This table holds calculated ionisation energy and band gap for 7 films with (11-20) faces. The method is vdW-DF-cx, the program VASP 6.6.1. The crystal structures come from an earlier relaxation with PBE.

```
crystal            crystal structure    film  ionisation energy (eV)  band gap (eV)
LaYO3(11-20)                    P3m1   7.6 Å                     4.3           2.43
SrMgTeSe(11-20)                  R3m   8.7 Å                     4.7           1.76
AlGa2Sb2As(11-20)               P3m1   8.6 Å                     4.9           0.81
MgSnAs2(11-20)                   R3m   4.3 Å                     5.5           1.24
AlIn2P3(11-20)                  P3m1   8.2 Å                     5.5           1.44
CdS(11-20)                 NiAs type   7.6 Å                     6.3           1.47
BaGeF6(11-20)                   R-3m  11.2 Å                     9.1           5.54
```

Of all entries, BaGeF6(11-20) has the highest ionisation energy (9.1 eV) and LaYO3(11-20) the lowest (4.3 eV). In this table, band gap and ionisation energy show no clear relation.